Below are 13 point defects in crystals that contain lithium with their maximum shift of a host atom and density of states near the Fermi level, as calculated in VASP with r2SCAN.

\begin{tabular}{lrrrr}
\hline
crystal & crystal structure & defect & max. shift of a host atom (Å) & DOS within 0.4 eV of the Fermi level (states/eV per atom) \\
\hline
Li3Sb & Cu3Au type & Li vacancy (site 2 of 2), cell of 31 atoms & 0.2 & 0.377 \\
Na2Li4HgPb & P4/mmm & Hg vacancy, cell of 31 atoms & 0.1 & 0.372 \\
LiPd2Ge & Heusler & Ge-on-Pd antisite, cell of 32 atoms & 0.1 & 0.344 \\
Li2AlAg & F-43m & Li vacancy (next to 4 Ag and 4 Li), cell of 31 atoms & 0.2 & 0.317 \\
Li2AgSn & Heusler & Li-on-Sn antisite, cell of 32 atoms & 0.0 & 0.309 \\
Li2InAg & F-43m & In-on-Ag antisite, cell of 32 atoms & 0.1 & 0.308 \\
LiSb & P4/mmm & Sb interstitial, cell of 33 atoms & 1.0 & 0.308 \\
Li2CdGe & Heusler & Cd vacancy, cell of 31 atoms & 0.2 & 0.301 \\
LiInAg2 & Heusler & In vacancy, cell of 31 atoms & 0.2 & 0.277 \\
LiIn2Pt & Heusler & In vacancy, cell of 31 atoms & 1.1 & 0.274 \\
LiBeCuIr & F-43m & Li-on-Be antisite, cell of 32 atoms & 0.1 & 0.273 \\
Li2Si & R-3m & Li vacancy (13-fold site), cell of 23 atoms & 0.2 & 0.174 \\
LiGa & Fd-3m & Ga-on-Li antisite, cell of 32 atoms & 0.0 & 0.145 \\
\hline
\end{tabular}

There is no clear pattern linking the density of states near the Fermi level to the maximum shift of a host atom in this table. In terms of density of states near the Fermi level, the Ga-on-Li antisite in LiGa sits at the low end with 0.145 states/eV per atom and the Li vacancy in Li3Sb at the high end with 0.377 states/eV per atom.